### Minimum direct gaps for a set of crystals of space group Fm-3m that contain oxygen

The entries in the table are the minimum direct gaps of 7 crystals of space group Fm-3m that contain oxygen, computed with WC in SIESTA. Before these calculations, the structures were relaxed with a different method, PBE. The mean atomic mass in the table is not a result of the calculations but follows directly from the chemical formula.

```
crystal	minimum direct gap (eV)	mean atomic mass (u)
HfTiPb2O6	2.453	73.68
Sr2HfTiO6	2.402	49.76
Ba2HfTiO6	2.296	59.70
Ba2ZnMoO6	2.225	53.20
Ba2ZrTiO6	2.211	50.97
BaSrTi2O6	1.697	41.67
Mg2HfTiO6	1.194	37.10
```

The largest minimum direct gap in the table belongs to HfTiPb2O6 (2.453 eV), the smallest to Mg2HfTiO6 (1.194 eV). The minimum direct gap and the mean atomic mass go roughly hand in hand: a larger minimum direct gap usually comes with a higher mean atomic mass. Sr2HfTiO6 and Ba2ZnMoO6 show that the rule can fail. The minimum direct gap is larger for Sr2HfTiO6 (2.402 eV) than for Ba2ZnMoO6 (2.225 eV), whereas the mean atomic mass is lower for Sr2HfTiO6 (49.76 u) than for Ba2ZnMoO6 (53.20 u).